The maximum gap near the Fermi level and substitution energy in this table came from PBE calculations run in VASP 6.6.1, one for each of the 11 antimony-doped crystals.

```
crystal,crystal structure,defect,max. gap near the Fermi level (eV),substitution energy (eV)
SiGe,wurtzite,"Sb-doped, cell of 36 atoms",0.26,1.1
Si5Ge3,R3m,"Sb-doped, cell of 32 atoms",0.46,1.0
MgZnCd4Te6,Cm,"Sb-doped, cell of 36 atoms",0.50,2.1
Hf3TeS5,–,"Sb-doped, sheet, cell of 36 atoms",0.52,2.1
PbS,rock salt,"Sb-doped, cell of 32 atoms",0.57,2.0
SiGe2Sn3N8,Pm,"Sb-doped, cell of 42 atoms",0.62,1.5
Bi2Te3,–,"Sb-doped, sheet, cell of 35 atoms",0.79,1.3
GeBi2Te4,–,"Sb-doped, sheet, cell of 28 atoms",0.89,1.2
SiGe5N8,I-4,"Sb-doped, cell of 28 atoms",1.13,3.5
BaZrO3,I4/mcm,"Sb-doped, cell of 30 atoms",1.82,7.0
Cs2PbCl6,Fm-3m,"Sb-doped, cell of 36 atoms",3.33,-0.4
```

For substitution energy, the range ran from -0.4 eV for Sb-doped Cs2PbCl6 up to 7.0 eV for Sb-doped BaZrO3. Between substitution energy and maximum gap near the Fermi level we found no clear relation in this table.

Each defect was neutral, and its energy counted atoms as exchanged with the pure elements.